I computed electron affinity, surface energy, mean nearest-neighbour distance and minimum direct gap for 13 films with (110) faces with PBE, using GPAW 26.7.0. The results are in the table.

| crystal | crystal structure | film | electron affinity (eV) | surface energy (J/m²) | mean nearest-neighbour distance (Å) | minimum direct gap (eV) |
|---|---|---|---|---|---|---|
| KI(110) | CsCl type | 9.2 Å | 2.0 | 0.1 | 3.703 | 2.983 |
| Cs2CaZnBr6(110) | Fm-3m | 11.8 Å | 3.6 | 0.2 | 2.833 | 2.598 |
| LiCl(110) | rock salt | 14.3 Å | 1.6 | 0.3 | 2.461 | 5.166 |
| NaCl(110) | rock salt | 14.1 Å | 2.0 | 0.3 | 2.781 | 4.311 |
| TlAs(110) | zinc blende | 6.7 Å | 4.4 | 0.3 | 2.732 | 0.367 |
| CdS(110) | zinc blende | 10.4 Å | 4.4 | 0.4 | 2.515 | 1.547 |
| Na2S(110) | antifluorite | 13.9 Å | 2.3 | 0.4 | 2.793 | 2.338 |
| GeSe2(110) | I-42d | 15.0 Å | 4.7 | 0.4 | 2.354 | 1.411 |
| Li2S(110) | antifluorite | 8.1 Å | 1.8 | 0.5 | 2.414 | 3.573 |
| MgSe(110) | rock salt | 9.7 Å | 4.0 | 0.7 | 2.657 | 0.766 |
| SrS(110) | rock salt | 8.6 Å | 2.0 | 0.8 | 2.895 | 2.218 |
| NbBO4(110) | I4_1/amd | 4.4 Å | 5.3 | 1.2 | 1.587 | 2.560 |
| BeSiN2(110) | I-42d | 5.8 Å | 3.3 | 2.4 | 1.680 | 3.082 |

LiCl(110) has the largest minimum direct gap in the table, 5.166 eV. TlAs(110) has the smallest, 0.367 eV. A larger electron affinity tends to go with a smaller minimum direct gap, though not in every case. NbBO4(110) and MgSe(110) go against this. NbBO4(110) has the larger electron affinity (5.3 eV against 4.0 eV), yet its minimum direct gap is larger: 2.560 eV against 0.766 eV. The tendency fails likewise for Cs2CaZnBr6(110) and SrS(110). Of the two, Cs2CaZnBr6(110) has the larger electron affinity (3.6 eV versus 2.0 eV), but its minimum direct gap is larger, at 2.598 eV versus 2.218 eV.